# Table of band gap and formation energy for crystals that contain lead

For 11 crystals that contain lead the calculated band gap and formation energy are given below. The calculations used r2SCAN and were run in GPAW.

\begin{tabular}{lrr}
\hline
crystal & band gap (eV) & formation energy (eV/atom) \\
\hline
Zr3Ge2PbC2 (Cmm2) & 0.0 & 0.033 \\
K2CuPbI6 (Fm-3m) & 0.0 & -1.012 \\
GeSnPb6 (P-42m) & 0.0 & 0.167 \\
Ga5Pb3 (C222) & 0.0 & 0.125 \\
Ge7Sn3Pb2 (Cm) & 0.0 & 0.153 \\
Si14GePb (P-4m2) & 0.2 & 0.086 \\
Pb3Te2S (I4/mmm) & 0.5 & -0.512 \\
Pb6Te3SeS2 (Cm) & 0.9 & -0.565 \\
MgSc2PbO6 (Imm2) & 1.0 & -2.684 \\
Hg2Pb6Se5S3 (Pm) & 1.2 & -0.554 \\
ZnSnPbCl6 (P312) & 1.9 & -1.189 \\
\hline
\end{tabular}

There is a tendency for the formation energy to go down as the band gap goes up, with some exceptions. Si14GePb and K2CuPbI6 go against this tendency. Si14GePb has the larger band gap (0.2 eV against 0.0 eV), yet its formation energy is higher (0.086 eV/atom against -1.012 eV/atom). Among the 4 crystals that contain germanium, the mean band gap is 0.1 eV, compared with 0.8 eV for the remaining ones.